I calculated the maximum shift of a host atom and gap between filled and empty levels of 7 point defects in crystals that contain oxygen with rev-vdW-DF2. The program used was VASP. The results are collected in the table.

```
crystal	crystal structure	defect	max. shift of a host atom (Å)	gap between filled and empty levels (eV)
SnPbO2	P4mm	Sn vacancy, cell of 31 atoms	0.237	0.000
NiH2O2	P-3m1	H vacancy, +0.75% biaxial strain in the (0001) plane, cell of 44 atoms	0.442	0.000
MgPb3O4	P4mm	O vacancy (4-fold site), cell of 31 atoms	0.147	0.532
MgSn3O4	Pmm2	Mg-on-Sn antisite (site 2 of 2), cell of 32 atoms	0.257	0.984
MgSnO2	Pm	Mg-on-Sn antisite (site 1 of 3), cell of 24 atoms	0.321	1.476
BiC2O3	C2/m	O vacancy (1-fold site), cell of 35 atoms	0.586	1.575
As3H5O10	P-1	O vacancy (site 2 of 5), cell of 35 atoms	0.956	3.274
```

When the maximum shift of a host atom is larger, the gap between filled and empty levels is usually larger too. Comparing the H vacancy in NiH2O2 and the Mg-on-Sn antisite in MgSn3O4 shows an exception. The maximum shift of a host atom is larger for the H vacancy in NiH2O2 (0.442 Å) than for the Mg-on-Sn antisite in MgSn3O4 (0.257 Å). The gap between filled and empty levels, however, is smaller for the H vacancy in NiH2O2 (0.000 eV) than for the Mg-on-Sn antisite in MgSn3O4 (0.984 eV).